Crystals of space group Imm2 that contain selenium: band gaps

This brief covers 11 crystals of space group Imm2 that contain selenium. The band gaps in the table come from my r2SCAN calculations in GPAW. Mean atomic masses come from the chemical formulas and are not part of the computed results.

```
crystal     mean atomic mass (u)  band gap (eV)
Zn3Se2S                       64           2.07
PtGe2Te2Se                   112           0.00
Zn3SeS2                       57           2.32
Zn5Te2Se3                     82           1.34
ZnCd4Se2S3                    77           1.20
Zn3Te2Se                      88           1.60
Cd3Te2Se                     112           0.98
TiCu2Se3                      69           0.54
Mg4ZnSe2S3                    42           3.16
BaSrSn2Se6                    94           0.00
Hg3Te2Se                     156           0.00
```

I see a steady fall of the band gap in the series Zn3Te2Se 1.60 eV, Cd3Te2Se 0.98 eV, Hg3Te2Se 0.00 eV, where one element moves down its group. The band gap and the mean atomic mass tend to move in opposite directions in this table. Compare Zn3Te2Se with TiCu2Se3: Zn3Te2Se has the larger band gap (1.60 eV versus 0.54 eV), but a mean atomic mass (88 u) that is higher than that of TiCu2Se3 (69 u). The crystals that contain zinc, 6 in number, average 1.95 eV in band gap, while the rest average 0.30 eV.